# A table of films with (001) faces and their ionisation energy and minimum direct gap

We calculated the ionisation energy and minimum direct gap of 9 films with (001) faces. The method was PBE+D3, and the program was CP2K. The results fill the table below. These calculations start from structures that were already relaxed with PBE.

```
crystal,crystal structure,film,ionisation energy (eV),minimum direct gap (eV)
SiGeO4(001),P2_1,7.1 Å,8.2,2.85
SiO2(001),–,"9 Å, O at the surface",8.1,3.53
AlPO4(001),P2_1,13.5 Å,7.8,4.50
KClO4(001),Pnma,11.2 Å,7.3,5.41
Si5S2O8(001),–,"9 Å, S at the surface",7.1,2.86
Si5Se2O8(001),–,"9 Å, Se at the surface",6.4,2.42
Si5Te2O8(001),–,"9 Å, Te at the surface",5.6,1.61
AgP2(001),P2_1/c,14.5 Å,5.3,0.41
ZnAs(001),Pbca,3.8 Å,4.7,1.43
```

In most cases, the crystal with the larger minimum direct gap also has the higher ionisation energy. Not every crystal fits. KClO4(001) has a larger minimum direct gap than SiGeO4(001), 5.41 eV against 2.85 eV. Yet its ionisation energy is lower, 7.3 eV against 8.2 eV.